### Table of Debye temperature, density and elastic constant C44 for crystals of space group R-3m that contain cobalt

Calculations with SevenNet-l3i5 in SevenNet provided the Debye temperature, density and elastic constant C44 of the 12 crystals of space group R-3m that contain cobalt listed here.

```json
[
  {"crystal": "CoNiW2Si2", "elastic Debye temperature (K)": 239.4, "density (g/cm³)": 10.238, "C44 (GPa)": 58},
  {"crystal": "Mn2Co4HgGe", "elastic Debye temperature (K)": 277.8, "density (g/cm³)": 10.248, "C44 (GPa)": 33},
  {"crystal": "FeCoSi4", "elastic Debye temperature (K)": 278.4, "density (g/cm³)": 4.876, "C44 (GPa)": 27},
  {"crystal": "Al4CoIr2", "elastic Debye temperature (K)": 305.6, "density (g/cm³)": 8.907, "C44 (GPa)": 35},
  {"crystal": "Al2Co3Cu3", "elastic Debye temperature (K)": 343.8, "density (g/cm³)": 7.421, "C44 (GPa)": 39},
  {"crystal": "Co2Cu3", "elastic Debye temperature (K)": 345.5, "density (g/cm³)": 8.901, "C44 (GPa)": 41},
  {"crystal": "Nb2CoNiSi2", "elastic Debye temperature (K)": 353.4, "density (g/cm³)": 6.423, "C44 (GPa)": 62},
  {"crystal": "Ta2Al3Co", "elastic Debye temperature (K)": 386.7, "density (g/cm³)": 9.444, "C44 (GPa)": 76},
  {"crystal": "Co3Ru4", "elastic Debye temperature (K)": 417.3, "density (g/cm³)": 10.847, "C44 (GPa)": 68},
  {"crystal": "Co6Cu", "elastic Debye temperature (K)": 424.3, "density (g/cm³)": 8.943, "C44 (GPa)": 65},
  {"crystal": "Co2Ni2Pd", "elastic Debye temperature (K)": 424.4, "density (g/cm³)": 9.612, "C44 (GPa)": 70},
  {"crystal": "FeCoNi2", "elastic Debye temperature (K)": 475.2, "density (g/cm³)": 8.833, "C44 (GPa)": 80}
]
```

FeCoNi2 shows the highest Debye temperature in the table, 475.2 K, while CoNiW2Si2 shows the lowest, 239.4 K. As a tendency, the elastic constant C44 is higher for the crystals with a higher Debye temperature.

Al4CoIr2 and CoNiW2Si2 run against this tendency. The Debye temperature is 305.6 K for Al4CoIr2 and 239.4 K for CoNiW2Si2, but the elastic constant C44 of Al4CoIr2, 35 GPa, is lower than that of CoNiW2Si2, 58 GPa. The mean Debye temperature is 290.4 K for the 3 crystals that contain silicon and 377.8 K for all others. Some of these crystals exist only on paper, and calculations of this kind do not show which of them can be made.